This table collects calculated work function and surface energy for 9 films with (101) faces, obtained with PBEsol in VASP 6.6.1.

```json
[
  {"crystal": "PdPt(101)", "crystal structure": "P4/mmm", "film": "11.2 Å", "work function (eV)": 5.58, "surface energy (J/m²)": 1.77},
  {"crystal": "NiO(101)", "crystal structure": "P4_2/mmc", "film": "12.1 Å", "work function (eV)": 5.12, "surface energy (J/m²)": 1.20},
  {"crystal": "Hg(101)", "crystal structure": "I4/mmm", "film": "12.5 Å", "work function (eV)": 4.54, "surface energy (J/m²)": 0.26},
  {"crystal": "Al2Cu(101)", "crystal structure": "I4/mcm", "film": "5.6 Å", "work function (eV)": 4.48, "surface energy (J/m²)": 1.31},
  {"crystal": "TiSb2(101)", "crystal structure": "I4/mcm", "film": "10.8 Å", "work function (eV)": 4.26, "surface energy (J/m²)": 1.09},
  {"crystal": "TiH2(101)", "crystal structure": "I4/mmm", "film": "5.0 Å", "work function (eV)": 4.26, "surface energy (J/m²)": 1.54},
  {"crystal": "ZrH(101)", "crystal structure": "P4_2/mmc", "film": "10.8 Å", "work function (eV)": 3.97, "surface energy (J/m²)": 1.68},
  {"crystal": "PtPb4(101)", "crystal structure": "P4/nbm", "film": "6.7 Å", "work function (eV)": 3.89, "surface energy (J/m²)": 0.47},
  {"crystal": "Zr2Si(101)", "crystal structure": "I4/mcm", "film": "10.3 Å", "work function (eV)": 3.39, "surface energy (J/m²)": 2.18}
]
```

Of all entries, PdPt(101) has the largest work function, 5.58 eV, and Zr2Si(101) the smallest, 3.39 eV. Sorting by surface energy gives no clear order in work function.